VASP calculations at the r2SCAN level gave the density of states near the Fermi level, distance to the site's neighbours and change in volume per atom of the 9 point defects in crystals that contain selenium listed here.

```
crystal     crystal structure                      defect  DOS within 0.4 eV of the Fermi level (states/eV per atom)  mean distance to neighbours (Å)  change in volume (%)
PdSe2                    Pa-3  Ag-doped, cell of 24 atoms                                                      0.532                             2.76                 1.835
NiAsSe                  P2_13  Ge-doped, cell of 24 atoms                                                      0.467                             2.44                -0.304
LaY3Se4                 Pm-3m                    12.5% Sr                                                      0.506                             2.91                 0.150
Bi2SbSe3                P-3m1  Ge-doped, cell of 24 atoms                                                      0.517                             2.91                -1.016
GaIn2Te2Se               P3m1                    12.5% Pb                                                      0.367                             3.17                 1.758
Cd3TeSe2                P-3m1  Br-doped, cell of 24 atoms                                                      0.096                             3.05                -0.407
ScGa2InSe6              P-3m1  As-doped, cell of 30 atoms                                                      0.258                             2.43                 0.430
AgSnSe2                  R-3m                    14.3% Ti                                                      0.275                             2.62                -0.769
Cu3SbSe4                I-42m  Bi-doped, cell of 32 atoms                                                      0.402                             2.74                 0.846
```

The highest density of states near the Fermi level belongs to Ag-doped PdSe2, the lowest to Br-doped Cd3TeSe2. Knowing the change in volume per atom of a crystal in this table says little about its density of states near the Fermi level.